**Table of elastic constant C13, density, elastic constant C33 and mean nearest-neighbour distance: crystals of space group R-3m**

The table gives elastic constant C13, density, elastic constant C33 and mean nearest-neighbour distance for 12 crystals of space group R-3m, calculated with PET-MAD-S 1.6 in UPET 0.3.1.

| crystal | C13 (GPa) | density (g/cm³) | C33 (GPa) | mean nearest-neighbour distance (Å) |
|---|---|---|---|---|
| Nb3N2 | 206 | 8.11 | 329.55 | 2.191 |
| TiNbSi2 | 118 | 4.97 | 163.29 | 2.533 |
| BaCdF4 | 61 | 5.56 | 125.05 | 2.379 |
| MgPbS2 | 42 | 5.56 | 117.61 | 2.740 |
| Y4Te2Se | 47 | 5.60 | 95.48 | 3.000 |
| Ga2TeS | 40 | 5.78 | 93.21 | 2.739 |
| Ge4SeS3 | 42 | 4.71 | 87.18 | 2.728 |
| HgGeTe2 | 35 | 7.96 | 75.78 | 2.996 |
| MgIn | 38 | 5.08 | 74.18 | 3.059 |
| Ag2BrF | 43 | 6.97 | 49.77 | 2.600 |
| BaPbCl2F2 | 29 | 4.87 | 39.15 | 2.827 |
| Cs2HF | 12 | 4.05 | 22.36 | 3.055 |

At the ends of the elastic constant C33 range stand Cs2HF, with 22.36 GPa, and Nb3N2, with 329.55 GPa. Crystals with a higher elastic constant C33 mostly have a higher elastic constant C13 as well. The tendency fails for Ga2TeS and Ag2BrF: elastic constant C33 93.21 GPa against 49.77 GPa, elastic constant C13 40 GPa against 43 GPa. The crystal with the higher elastic constant C33, Ga2TeS, has the lower elastic constant C13.